Calculated volume per atom, minimum direct gap and density of crystals of four elements

The following table covers 12 crystals of four elements. The volume per atom, minimum direct gap and density given there were calculated in VASP with AM05.

| crystal | structure | volume per atom (Å³) | minimum direct gap (eV) | density (g/cm³) |
|---|---|---|---|---|
| Ba2ZrGeO6 | P4/mmm | 13.36 | 2.087 | 6.64 |
| SrLa2TiO6 | R32 | 17.16 | 2.312 | 4.93 |
| NbInPb2O6 | P4/mmm | 13.77 | 1.702 | 8.66 |
| NbInPb2O6 | Amm2 | 14.48 | 2.915 | 8.23 |
| Y2Sc3AlN6 | Cm | 12.01 | 0.396 | 4.88 |
| Ti4PdPt3Ge4 | P-43m | 17.14 | 0.860 | 9.47 |
| Sr2HfSnO6 | C2/m | 13.42 | 4.180 | 7.03 |
| Zr2TiGeO8 | I-4 | 10.53 | 3.434 | 5.67 |
| CaMgPI | R3m | 26.38 | 2.340 | 3.50 |
| MgAlGaSe4 | I-4 | 25.55 | 2.311 | 4.06 |
| InPb2SbO6 | P4/mmm | 13.81 | 1.415 | 8.98 |
| Ba2TaBiO6 | C2/m | 15.61 | 2.478 | 8.09 |

The density ranges from 3.50 g/cm³ for CaMgPI to 9.47 g/cm³ for Ti4PdPt3Ge4. There is no evident connection between the density and the minimum direct gap among these crystals.